Below are 11 point defects in crystals that contain silicon. Their outward shift of the neighbours and maximum shift of a host atom were calculated with Tersoff. The program was LAMMPS 22 Jul 2025.

```
crystal	crystal structure	defect	mean outward shift of neighbours (Å)	max. shift of a host atom (Å)
SiGe	Pmma	Ge-on-Si antisite, −1.2% biaxial strain in the (100) plane, cell of 32 atoms	0.034	0.0
Si5Ge3	Pm	Si vacancy (site 4 of 5), cell of 31 atoms	0.191	0.2
Si2Ge	Imm2	Ge vacancy, cell of 29 atoms	-0.143	0.6
SiGe4	C2/m	Ge-on-Si antisite, cell of 30 atoms	0.033	0.0
Si5Ge	I-4m2	Si-on-Ge antisite, cell of 30 atoms	-0.034	0.0
Si5C3	P3m1	Si-on-C antisite (site 2 of 3), cell of 32 atoms	0.236	0.4
SiGe3	R-3m	Ge-on-Si antisite, +1% biaxial strain in the (0001) plane, cell of 32 atoms	0.032	0.0
Si7C	Amm2	Si vacancy (site 3 of 5), cell of 31 atoms	0.509	0.5
SiGe5	P6_3mc	Ge vacancy (site 1 of 5), cell of 35 atoms	0.119	0.1
SiC	P6_3mc	C-on-Si antisite (site 1 of 3), cell of 48 atoms	-0.251	0.3
SiO2	C2	O vacancy (site 5 of 5), cell of 35 atoms	-0.310	0.3
```

For these crystals, knowing the maximum shift of a host atom does not help to guess the outward shift of the neighbours. Take the 3 crystals that contain carbon. Their maximum shifts of a host atom average 0.4 Å. The remaining crystals average 0.1 Å.